The table lists density of states near the Fermi level, work function and surface energy for 12 films with (10-10) faces. All values were calculated at the PBE level with CP2K.

| crystal | crystal structure | film | DOS within 0.2 eV of the Fermi level (states/eV per atom) | work function (eV) | surface energy (J/m²) |
|---|---|---|---|---|---|
| PdTe2(10-10) | CdI2 type | 7.1 Å | 0.283 | 4.86 | 0.3 |
| LuTe(10-10) | NiAs type | 10.4 Å | 0.562 | 3.41 | 0.5 |
| Sc(10-10) | hcp | 14.4 Å | 1.991 | 3.54 | 1.2 |
| AlNi(10-10) | R-3m | 7.1 Å | 0.555 | 4.24 | 1.4 |
| Al6Cu2Ru(10-10) | P-3m1 | 7.1 Å | 0.471 | 4.36 | 1.5 |
| Hf(10-10) | hcp | 8.3 Å | 1.344 | 3.94 | 1.9 |
| MoN(10-10) | P6_3/mmc | 9.9 Å | 0.519 | 4.69 | 2.0 |
| ZrTi2(10-10) | P6/mmm | 16.1 Å | 1.411 | 3.45 | 2.0 |
| TaW2N3(10-10) | P-62c | 8.7 Å | 0.511 | 4.45 | 2.1 |
| ScVC2(10-10) | R-3m | 4.4 Å | 0.736 | 3.90 | 2.9 |
| ReB2(10-10) | P6_3/mmc | 10.1 Å | 0.279 | 4.85 | 3.3 |
| TaVC2(10-10) | R-3m | 5.3 Å | 0.486 | 4.32 | 3.3 |

The largest work function in the table is that of PdTe2(10-10) (4.86 eV), the smallest that of LuTe(10-10) (3.41 eV). Work function and density of states near the Fermi level tend to move in opposite directions across the table. Sc(10-10) and LuTe(10-10) do not follow this tendency. The work function of Sc(10-10) is larger (3.54 eV vs. 3.41 eV), yet its density of states near the Fermi level is higher than that of LuTe(10-10) (1.991 states/eV per atom vs. 0.562 states/eV per atom). Likewise, MoN(10-10) (work function 4.69 eV, density of states near the Fermi level 0.519 states/eV per atom) and Al6Cu2Ru(10-10) (work function 4.36 eV, density of states near the Fermi level 0.471 states/eV per atom) do not follow the tendency: MoN(10-10) has the larger work function, but its density of states near the Fermi level is higher. Similar work function does not imply similar density of states near the Fermi level: LuTe(10-10) has 3.41 eV and 0.562 states/eV per atom, ZrTi2(10-10) has 3.45 eV and 1.411 states/eV per atom.